Listed below are 7 crystals of space group I4/mmm that contain oxygen and their lattice parameter a and density, each computed in the chgnet package with CHGNet 0.3.0.

| crystal | a (Å) | density (g/cm³) |
|---|---|---|
| Ca4Sb2O | 4.720 | 3.88 |
| Ba2PbO4 | 4.382 | 7.01 |
| K2La2Sn3O10 | 4.080 | 5.61 |
| Ba2TiO4 | 4.054 | 5.78 |
| Dy2TeO2 | 3.923 | 8.38 |
| Nd2CoO4 | 3.868 | 7.32 |
| Nd2NiO4 | 3.857 | 7.39 |

- In general, the lattice parameter a is smaller where the density is higher.
- Compare Ba2PbO4 and K2La2Sn3O10: the density is higher for Ba2PbO4 (7.01 g/cm³ against 5.61 g/cm³), whereas the lattice parameter a of Ba2PbO4 is larger (4.382 Å against 4.080 Å). This does not follow the tendency.
- The lattice parameters a range from 3.857 Å for Nd2NiO4 to 4.720 Å for Ca4Sb2O.